For 16 crystals of three elements we collect here the elastic constant C33 and Young's modulus, obtained from calculations with SevenNet-0 in SevenNet.

<table>
<tr><th>crystal</th><th>C33 (GPa)</th><th>Young's modulus (GPa)</th></tr>
<tr><td>Zr2CN (P4/mmm)</td><td>485.8</td><td>319.1</td></tr>
<tr><td>VMo2N3 (P-6m2)</td><td>729.8</td><td>264.5</td></tr>
<tr><td>EuNb2O6 (P4/mmm)</td><td>335.5</td><td>137.4</td></tr>
<tr><td>TiWC2 (P4/mmm)</td><td>784.0</td><td>255.1</td></tr>
<tr><td>ZrHf3N4 (P-6m2)</td><td>500.0</td><td>284.5</td></tr>
<tr><td>Ni2RuSi6 (P-3m1)</td><td>202.4</td><td>35.8</td></tr>
<tr><td>Nb2SnO6 (P-3m1)</td><td>209.9</td><td>161.5</td></tr>
<tr><td>InAg3O2 (R-3m)</td><td>94.5</td><td>12.9</td></tr>
<tr><td>Fe6Ge2B (P-62m)</td><td>285.6</td><td>147.2</td></tr>
<tr><td>GeSn2N4 (R3m)</td><td>297.5</td><td>194.3</td></tr>
<tr><td>TaNbCo4 (P-6m2)</td><td>302.0</td><td>141.9</td></tr>
<tr><td>NiCu2Ag (P4/mmm)</td><td>147.8</td><td>93.0</td></tr>
<tr><td>TiCo2Ag (P-6m2)</td><td>231.8</td><td>98.8</td></tr>
<tr><td>SnPb3Se4 (P4/mmm)</td><td>98.7</td><td>48.2</td></tr>
<tr><td>ZrGe2O6 (P-31m)</td><td>285.9</td><td>257.8</td></tr>
<tr><td>YbPbTe2 (R-3m)</td><td>51.0</td><td>47.7</td></tr>
</table>

Crystals with a higher elastic constant C33 mostly show a higher Young's modulus too, even if a few do not follow this pattern. A counterexample is provided by EuNb2O6 and Nb2SnO6. With an elastic constant C33 of 335.5 GPa, EuNb2O6 lies above Nb2SnO6 at 209.9 GPa, but its Young's modulus, at 137.4 GPa, is lower than the 161.5 GPa found for Nb2SnO6.

The same kind of deviation appears for TiWC2 relative to Zr2CN. Here TiWC2 has the higher elastic constant C33, 784.0 GPa against 485.8 GPa, and yet a Young's modulus of 255.1 GPa, which is lower than the value of 319.1 GPa for Zr2CN. In this set, no crystal exceeds Zr2CN in Young's modulus (319.1 GPa), and none falls below InAg3O2 (12.9 GPa). The 3 crystals that contain zirconium have a mean Young's modulus of 287.1 GPa, the others one of 126.0 GPa.